Band gap and density of crystals that contain germanium: calculated values

The following table gives calculated values of the band gap and density for 8 crystals that contain germanium. All calculations were carried out with PBEsol in VASP.

```
crystal             band gap (eV)  density (g/cm³)
ZrGe2 (P6/mmm)               0.00              7.1
Ge2Sn (Fddd)                 0.00              6.9
NiGe3 (Cu3Au type)           0.00              7.3
SiGe2 (fluorite)             0.00              5.0
Ge2Sb2Te5 (R-3m)             0.08              6.4
SiGe3 (R-3m)                 0.22              4.6
SiGe (P-6m2)                 0.28              3.9
SiGe (Pmma)                  0.29              3.9
```

As a tendency, the band gap decreased across the table as the density increased. An exception was found in Ge2Sb2Te5 and SiGe2. Although the density was higher for Ge2Sb2Te5 (6.4 g/cm³) than for SiGe2 (5.0 g/cm³), the band gap of Ge2Sb2Te5 was larger: 0.08 eV against 0.00 eV. Crystals that contain silicon, of which there were 4, had a mean band gap of 0.20 eV, compared with 0.02 eV for all others.